Young's modulus, bulk modulus and maximum zone-centre phonon frequency without LO shift were calculated for 14 crystals that contain chromium with MACE-MPA-0 in MACE and are collected below.

\begin{tabular}{lrrrr}
\hline
crystal & structure & Young's modulus (GPa) & bulk modulus (GPa) & max. phonon at Γ, no LO shift (cm⁻¹) \\
\hline
VCrB7C & Pm & 493.68 & 295.1 & 837 \\
TaCr2CN2 & Amm2 & 350.08 & 260.1 & 498 \\
Ta3Cr3C4 & P3m1 & 279.63 & 248.7 & 668 \\
Cr4CN3 & Pm-3m & 262.84 & 214.8 & 351 \\
TiCr3Si4 & R3 & 217.74 & 181.4 & 418 \\
HfCr3N4 & Cmmm & 208.43 & 208.7 & 526 \\
Cr2AlCo & F-43m & 207.65 & 142.3 & 326 \\
CrFeO3 & R3c & 173.39 & 145.7 & 537 \\
TiCrH & Amm2 & 150.97 & 153.9 & 1589 \\
Cr3Fe3Sn2 & P-6m2 & 136.07 & 109.0 & 256 \\
ScCrAu2O4 & P-3m1 & 124.14 & 129.0 & 628 \\
VCr2AlSe6 & R3 & 88.68 & 52.4 & 272 \\
Cr2FeSe2S2 & C2/m & 81.18 & 48.7 & 266 \\
MnCrTe2 & R3m & 27.23 & 37.3 & 198 \\
\hline
\end{tabular}

In most rows a higher bulk modulus goes with a higher maximum zone-centre phonon frequency without LO shift. TaCr2CN2 and TiCrH go against the trend. Bulk modulus: 260.1 GPa and 153.9 GPa. Maximum zone-centre phonon frequency without LO shift: 498 cm⁻¹ and 1589 cm⁻¹, so the maximum zone-centre phonon frequency without LO shift of TaCr2CN2 is lower.